**Elastic constant C44 and elastic constant C12 for a set of crystals with the Heusler structure that contain gold**

Calculated with PBE in VASP, the elastic constant C44 and elastic constant C12 of 7 crystals with the Heusler structure that contain gold are collected in the table below.

```
crystal	C44 (GPa)	C12 (GPa)
Ni2AuSn	63.2	144
ScAg2Au	61.0	104
Zn2AgAu	51.7	102
ScZn2Au	67.2	90
LiZn2Au	61.0	80
RbKAu2	7.0	8
CsRbAu2	5.7	7
```

The highest elastic constant C44 in the table belongs to ScZn2Au (67.2 GPa), the lowest to CsRbAu2 (5.7 GPa). Crystals with a higher elastic constant C44 mostly have a higher elastic constant C12 as well, though not in every case. One exception: ScZn2Au has the higher elastic constant C44 (67.2 GPa against 61.0 GPa for ScAg2Au), yet its elastic constant C12 (90 GPa) is lower than that of ScAg2Au (104 GPa). Averaged over the 3 crystals that contain zinc, the elastic constant C44 is 60.0 GPa, against 34.2 GPa for the rest.